**Table of point defects in crystals that contain gallium with distance to the site's neighbours, change in volume per atom and maximum gap near the Fermi level**

We calculate distance to the site's neighbours, change in volume per atom and maximum gap near the Fermi level for 11 point defects in crystals that contain gallium with PBE+D3(BJ), running VASP 6.6.1, and list the results below.

| crystal | crystal structure | defect | mean distance to neighbours (Å) | change in volume (%) | max. gap near the Fermi level (eV) |
|---|---|---|---|---|---|
| Ga3InTe4 | P3m1 | S-doped, cell of 32 atoms | 2.5541 | −1.57 | 0.262 |
| Ga2In2Se3S | P3m1 | 12.5% Cd | 2.6069 | 0.61 | 0.469 |
| Ga2TeSe | R3m | Cl-doped, −0.5% biaxial strain in the (0001) plane, cell of 28 atoms | 2.6155 | −0.12 | 0.380 |
| Ga4Te2SeS | P3m1 | Si-doped, cell of 32 atoms | 2.5430 | −0.40 | 0.379 |
| GaInSe2 | P3m1 | Al-doped, cell of 32 atoms | 2.5161 | 0.03 | 0.377 |
| GaSe | R3m | Hg-doped, cell of 28 atoms | 2.6605 | 0.20 | 0.456 |
| GaIn3Se2S2 | P3m1 | Te-doped, cell of 32 atoms | 2.7861 | 1.51 | 0.459 |
| GaP | zinc blende | Si-doped, cell of 32 atoms | 2.3641 | 0.50 | 1.463 |
| GaInS2 | P-6m2 | 25% P | 2.2958 | 0.42 | 0.450 |
| Ga4Se3S | P3m1 | As-doped, cell of 32 atoms | 2.4268 | −0.06 | 0.573 |
| Ga3InS4 | P3m1 | 8.33% Ge | 2.4616 | 0.68 | 0.456 |

Comparing the distance to the site's neighbours with the maximum gap near the Fermi level across the table reveals no clear pattern. Among these crystals, Te-doped GaIn3Se2S2 shows the largest distance to the site's neighbours (2.7861 Å), while GaInS2 with 25% P shows the smallest (2.2958 Å). For the 7 entries that contain selenium, the mean distance to the site's neighbours comes to 2.5936 Å. The other entries give 2.4189 Å.